# Calculated Young's modulus and volume per atom for crystals that contain antimony

For 7 crystals that contain antimony we calculated the Young's modulus and volume per atom with PBEsol, using VASP, and the results are collected in the table below.

| crystal | Young's modulus (GPa) | volume per atom (Å³) |
|---|---|---|
| ZnCdSn2Sb4 (I-4) | 53 | 32.65 |
| Ga2In3Sb2As3 (R3m) | 66 | 28.45 |
| Al2InSb2As (Imm2) | 72 | 28.78 |
| Ga4In2Sb3As3 (P3m1) | 75 | 27.48 |
| MnPtSb (half-Heusler) | 89 | 19.29 |
| Ga3Sb2P (Imm2) | 92 | 25.41 |
| B4SbAs3 (P-43m) | 262 | 14.67 |

On the whole, crystals with a higher Young's modulus tend to have a smaller volume per atom, although the trend is not without exceptions. Al2InSb2As and Ga2In3Sb2As3 run against this tendency. Although the Young's modulus of Al2InSb2As is higher, 72 GPa as against 66 GPa, its volume per atom (28.78 Å³) is larger than that of Ga2In3Sb2As3 (28.45 Å³). At one end of the range sits B4SbAs3, whose Young's modulus is 262 GPa, and at the other end sits ZnCdSn2Sb4, with 53 GPa.